# Band gaps of crystals of three elements

Below are band gaps of 6 crystals of three elements. They come from LDA (VWN) calculations run in FLEUR. The geometries used here were relaxed with HSE06+D3 first. Unlike the other columns, the mean atomic mass follows from the formula and was not calculated.

\begin{tabular}{lrr}
\hline
crystal & band gap (eV) & mean atomic mass (u) \\
\hline
ZrSeS (P2/m) & 0.329 & 67 \\
Zr2SeS3 (P-3m1) & 0.564 & 60 \\
GaBN2 (P-6m2) & 1.463 & 27 \\
Bi2Te2Se (R-3m) & 0.165 & 150 \\
Bi2TeSe2 (R-3m) & 0.686 & 141 \\
Bi4As2Se3 (P-3m1) & 0.285 & 136 \\
\hline
\end{tabular}

Sorting by the band gap roughly sorts the crystals by the mean atomic mass in reverse. One exception involves Bi2TeSe2 and ZrSeS. Of the two, Bi2TeSe2 has the larger band gap, 0.686 eV to 0.329 eV. Its mean atomic mass, at 141 u, is higher than the 67 u of ZrSeS. For the 3 crystals that contain bismuth, the mean band gap is 0.379 eV. For the rest it is 0.785 eV. The band gaps here come from LDA (VWN). They are usually smaller than measured values.